The following values are calculated, not measured: electron affinity and ionisation energy for 9 films that contain germanium, obtained with HSE06@PBE in GPAW 26.7.0. The geometries used here come from an earlier relaxation with PBEsol.

```
crystal            crystal structure              film  electron affinity (eV)  ionisation energy (eV)
Si2Ge(010)                      Imma  11.7 Å, H-capped                    3.32                    4.77
Ge2SnTe2Se(11-20)               P3m1             6.3 Å                    4.09                    4.73
GeS(11-20)                       R3m             5.6 Å                    3.85                    4.94
GeTe(11-20)                      R3m             6.2 Å                    4.11                    4.90
SiGe(100)                       Imm2   3.9 Å, H-capped                    2.55                    5.41
GeO2(001)                     rutile             4.3 Å                    6.14                    8.28
Si3GeSn2(100)                   Imm2   4.1 Å, H-capped                    3.12                    5.23
Si2GeN4(010)                  P2_1/m             4.4 Å                    4.94                    6.78
Ge3Te2S(010)                      Cm             8.1 Å                    3.84                    4.98
```

The largest electron affinity in the table belongs to GeO2(001) (6.14 eV), and the smallest to SiGe(100) (2.55 eV). The electron affinity and the ionisation energy vary largely independently of each other in these data. The 4 crystals that contain silicon have a mean electron affinity of 3.48 eV, against 4.41 eV for the others.